The table lists the net spin moments per atom of 12 crystals of three elements, which we calculate with PBE in SIESTA 5.4.2. The crystal structures come from an earlier relaxation with PBEsol. The mean atomic mass does not come from the calculations: it follows from the formula.

| crystal | structure | net moment per atom (μB) | mean atomic mass (u) |
|---|---|---|---|
| ScTiO3 | R-3c | 0.187 | 28.16 |
| TiGaO3 | R3c | 0.197 | 33.12 |
| CoPtMo6 | Pm-3 | 0.227 | 103.71 |
| AlCoCu | Pmmm | 0.442 | 49.82 |
| GaFe2N | P2_1 | 0.476 | 48.85 |
| LaFeO3 | R-3c | 0.622 | 48.55 |
| Ta3Nb3Fe7 | R3m | 0.667 | 93.27 |
| CoNi2Pd2 | R3m | 0.747 | 77.83 |
| NaCrO2 | R-3m | 0.750 | 26.75 |
| CoNi3Rh | Imm2 | 0.928 | 67.58 |
| Mn2Ni5Pt | Pmmm | 1.184 | 74.80 |
| AlFe2Co | P4/mmm | 1.437 | 49.40 |

Sorting by mean atomic mass leaves the net spin moment per atom without a clear pattern.